This data set lists the maximum gap near the Fermi level and distance to the site's neighbours of 10 silicon-doped crystals. All values were calculated with PBEsol in GPAW.

```
crystal      crystal structure                                                               defect  max. gap near the Fermi level (eV)  mean distance to neighbours (Å)
BiSbTe3                      –                                    Si-doped, sheet, cell of 30 atoms                                 0.2                             2.82
Al2Ga2SbAs3              P-4m2                                           Si-doped, cell of 32 atoms                                 0.6                             2.45
Al2CdS4                 spinel                                           Si-doped, cell of 28 atoms                                 1.4                             2.43
GaAlAs2                     Cm  Si-doped, −0.8% biaxial strain in the (100) plane, cell of 32 atoms                                 0.7                             2.42
GaAs               zinc blende                                           Si-doped, cell of 32 atoms                                 0.3                             2.41
AlGa4P5                    R3m                                           Si-doped, cell of 30 atoms                                 1.3                             2.40
B6As                      R-3m                                           Si-doped, cell of 28 atoms                                 2.5                             1.99
Al4C3                     R-3m                                           Si-doped, cell of 28 atoms                                 1.4                             1.92
C                      diamond                                           Si-doped, cell of 32 atoms                                 3.6                             1.75
K2AlF5                  P4/mmm                                           Si-doped, cell of 32 atoms                                 6.1                             1.72
```

There is a broad tendency for a larger maximum gap near the Fermi level to go with a smaller distance to the site's neighbours. One counter-example is Si-doped Al2CdS4, whose maximum gap near the Fermi level of 1.4 eV is larger than the 0.3 eV of Si-doped GaAs. Even so, its distance to the site's neighbours is larger, at 2.43 Å compared with 2.41 Å. The mean maximum gap near the Fermi level is 0.7 eV for the 4 crystals that contain gallium and 2.5 eV for those that do not. Si-doped K2AlF5 has the largest maximum gap near the Fermi level of all entries, at 6.1 eV. At the other end is Si-doped BiSbTe3, with 0.2 eV.